### Mean nearest-neighbour distance, Young's modulus, formation energy and band gap for crystals that contain beryllium

The calculations covered 11 crystals that contain beryllium. They were done in the unnamed code with PBEsol. The table records the mean nearest-neighbour distance, Young's modulus, formation energy and band gap for each.

```
crystal	mean nearest-neighbour distance (Å)	Young's modulus (GPa)	formation energy (eV/atom)	band gap (eV)
Be2InCuS4 (I-42m)	2.190	105.8	-0.77	1.63
Zn3Be2SeS4 (I-4m2)	2.232	108.5	-0.86	2.71
Be4HgSe4S (Imm2)	2.236	104.9	-0.67	1.62
BeCdSeS (Pmm2)	2.271	77.0	-0.70	1.51
ZnBe2CdTe2Se2 (Cm)	2.369	74.7	-0.48	1.32
Be2PtRu (P4/mmm)	2.398	296.3	-0.49	0.00
Mg4BeSe5 (I-4)	2.402	51.4	-1.11	2.65
MgBePb2As4 (I-4)	2.414	60.5	-0.03	0.00
BeCd4Se5 (I-4)	2.431	53.6	-0.60	0.95
BeCu2GeTe4 (I-4)	2.483	74.6	-0.13	0.00
Mg4BeCdTe6 (Cm)	2.639	37.6	-0.65	2.13
```

The highest Young's modulus belonged to Be2PtRu. It came to 296.3 GPa. The lowest belonged to Mg4BeCdTe6, at 37.6 GPa. We saw a tendency in the table. Where the mean nearest-neighbour distance was larger, the Young's modulus was mostly lower. Compare Be2PtRu with Be4HgSe4S. The mean nearest-neighbour distance of Be2PtRu was 2.398 Å, that of Be4HgSe4S was 2.236 Å. The Young's modulus came to 296.3 GPa and 104.9 GPa. So the Young's modulus of Be2PtRu was higher, against the tendency. BeCu2GeTe4 and Mg4BeSe5 also broke the trend. The mean nearest-neighbour distance of BeCu2GeTe4 was 2.483 Å, and that of Mg4BeSe5 was 2.402 Å. So BeCu2GeTe4 had the larger mean nearest-neighbour distance. Even so, its Young's modulus of 74.6 GPa was higher than the 51.4 GPa of Mg4BeSe5. The mean Young's modulus was 49.8 GPa for the 3 crystals that contain magnesium. It was 111.9 GPa for all other crystals. A similar mean nearest-neighbour distance did not mean a similar Young's modulus. Be2PtRu and Mg4BeSe5 had mean nearest-neighbour distance values of 2.398 Å and 2.402 Å, but Young's modulus values of 296.3 GPa and 51.4 GPa.